# Crystals that contain zinc and their longitudinal speed of sound and maximum zone-centre phonon frequency without LO shift

Listed here are 15 crystals that contain zinc with their longitudinal speed of sound and maximum zone-centre phonon frequency without LO shift, each obtained from a MACE-MPA-0 calculation in MACE.

| crystal | structure | longitudinal speed of sound (km/s) | max. phonon at Γ, no LO shift (cm⁻¹) |
|---|---|---|---|
| ZnCdSeS | Pmm2 | 4.0 | 251 |
| K4ZnAsP | R3m | 3.4 | 381 |
| Zn6TeSe2S3 | P3m1 | 4.4 | 307 |
| Zn4Cd3CuO8 | Cm | 4.9 | 507 |
| Zn4CdTeS4 | R3m | 4.3 | 303 |
| MgSc4ZnO8 | F-43m | 7.9 | 588 |
| ZnSnSbP | Pmm2 | 4.0 | 285 |
| Zn2SiGeP4 | Pc | 6.1 | 422 |
| ZnBePb2As4 | I-42m | 3.6 | 479 |
| Zn4Hg4Se3S5 | Cm | 3.6 | 285 |
| ZnPbBi2O6 | R3 | 3.5 | 542 |
| Zn2Al7 | P-31m | 5.3 | 246 |
| Zn2SiO4 | Pbam | 6.8 | 734 |
| Rb4ZnAsP | R3m | 2.7 | 380 |
| Zn2BeHgTe4 | Pm | 3.5 | 423 |

As far as this table goes, knowing the maximum zone-centre phonon frequency without LO shift says little about the longitudinal speed of sound. With almost equal maximum zone-centre phonon frequencies without LO shift, 422 cm⁻¹ for Zn2SiGeP4 and 423 cm⁻¹ for Zn2BeHgTe4, the two still differ in longitudinal speed of sound: 6.1 km/s against 3.5 km/s.

Some of these crystals exist only on paper, and calculations like these do not tell whether all of them can be made.